**Calculated band gap, surface energy and electron affinity for films that contain indium**

Here you will find 13 films that contain indium together with their band gap, surface energy and electron affinity. Every value comes from a PBEsol calculation run in VASP 6.6.1.

| crystal | crystal structure | film | band gap (eV) | surface energy (J/m²) | electron affinity (eV) |
|---|---|---|---|---|---|
| Al2InP3(100) | I-4m2 | 5.9 Å | 0.370 | 0.938 | 5.1 |
| InAgO2(11-20) | R-3m | 9.9 Å | 0.440 | 0.936 | 4.7 |
| AgInTe2(11-20) | R3m | 6.9 Å | 0.370 | 0.269 | 4.7 |
| AlGaInP3(110) | C222_1 | 10.6 Å | 0.720 | 1.309 | 4.4 |
| Ga2InSb2P(010) | Imm2 | 4.3 Å | 0.216 | 0.491 | 4.3 |
| TaInO4(001) | P2/c | 10.3 Å | 2.702 | 1.421 | 4.1 |
| In3AsP2(100) | I-4m2 | 8.4 Å | 1.081 | 0.623 | 4.0 |
| ScAl3In2N6(10-10) | P31m | 14.8 Å | 1.661 | 1.488 | 3.8 |
| AlInSbAs(11-20) | P3m1 | 4.3 Å | 1.650 | 0.469 | 3.7 |
| Ga2InAsP2(010) | Cm | 4.0 Å | 1.683 | 0.589 | 3.7 |
| Sc2AlInN4(010) | Cm | 4.7 Å | 0.875 | 2.353 | 3.3 |
| LiInAsCl(11-20) | R3m | 4.2 Å | 2.148 | 0.372 | 3.2 |
| Li2ScInO4(100) | I-4m2 | 4.2 Å | 2.466 | 0.829 | 2.9 |

The electron affinity spans from 2.9 eV for Li2ScInO4(100) up to 5.1 eV for Al2InP3(100). Crystals with a larger electron affinity tend to have a smaller band gap, though not in every case.

An example that goes the other way: the electron affinity of TaInO4(001) (4.1 eV) is larger than that of Sc2AlInN4(010) (3.3 eV), and still TaInO4(001) has a larger band gap, 2.702 eV compared with 0.875 eV. Averaged over the 3 crystals that contain scandium, the electron affinity is 3.3 eV. For the remaining crystals it is 4.2 eV.